Below are formation energy, effective electron mass, band gap and density of 11 crystals that contain gallium, calculated with LDA using CP2K 2026.2.

| crystal | structure | formation energy (eV/atom) | electron mass (mₑ) | band gap (eV) | density (g/cm³) |
|---|---|---|---|---|---|
| Sc2Al2GaP5 | Imm2 | -0.683 | 0.8 | 1.04 | 2.8 |
| Sc3AlGa4As8 | Pm | -0.478 | 0.1 | 0.78 | 4.5 |
| Al4GaIn3As8 | Amm2 | -0.357 | 0.1 | 0.77 | 4.8 |
| AlGa2InS6 | Cm | -0.868 | 0.2 | 1.44 | 4.0 |
| GaAl3N4 | P-43m | -1.526 | 0.4 | 3.41 | 4.1 |
| AlGa2BN4 | R3m | -0.990 | 0.4 | 2.88 | 5.0 |
| Al4GaP5 | R3m | -0.596 | 0.3 | 1.39 | 2.8 |
| Ga4Te2SeS | Pm | -0.474 | 0.3 | 0.41 | 5.2 |
| Sc2GaIn2N5 | Imm2 | -0.963 | 0.2 | 1.15 | 6.8 |
| AlGa2In3Se3S3 | Cm | -0.608 | 0.1 | 0.63 | 4.8 |
| Ga2BP3 | P3m1 | -0.218 | 0.4 | 0.72 | 4.0 |

On the whole, band gap runs against formation energy: where the formation energy is higher, the band gap tends to be smaller. Sc3AlGa4As8 and AlGa2In3Se3S3 go against this: Sc3AlGa4As8 has the higher formation energy of the two (-0.478 eV/atom against -0.608 eV/atom), yet its band gap is larger, 0.78 eV against 0.63 eV. Of all entries, Ga2BP3 has the highest formation energy (-0.218 eV/atom) and GaAl3N4 the lowest (-1.526 eV/atom). Measured band gaps are usually larger than those from LDA. Since LDA usually gives slightly smaller volumes than measured, its densities are slightly too high.